## Computed densities of states near the Fermi level of crystals that contain boron

For 7 crystals that contain boron, densities of states near the Fermi level were calculated with LDA in SIESTA 5.4.2. The table sums up what came out. Structural relaxation was done separately and earlier, with r2SCAN+D3(BJ). The mean atomic mass column is worked out from the formula and is not an output of the calculations.

```
crystal	structure	DOS within 0.2 eV of the Fermi level (states/eV per atom)	mean atomic mass (u)
ScB3N4	Imm2	0.21	16.68
GaB2PN2	P3m1	0.13	25.06
In2B2PN3	P3m1	0.25	40.53
AlB3AsN3	P3m1	0.23	22.04
AlB3SbN3	Pmm2	0.11	27.90
InB2PN2	P3m1	0.13	32.57
AlB2PN2	P3m1	0.13	17.93
```

We could not find any clear link between mean atomic mass and density of states near the Fermi level in these results. For density of states near the Fermi level, the range runs from 0.11 states/eV per atom for AlB3SbN3 up to 0.25 states/eV per atom for In2B2PN3.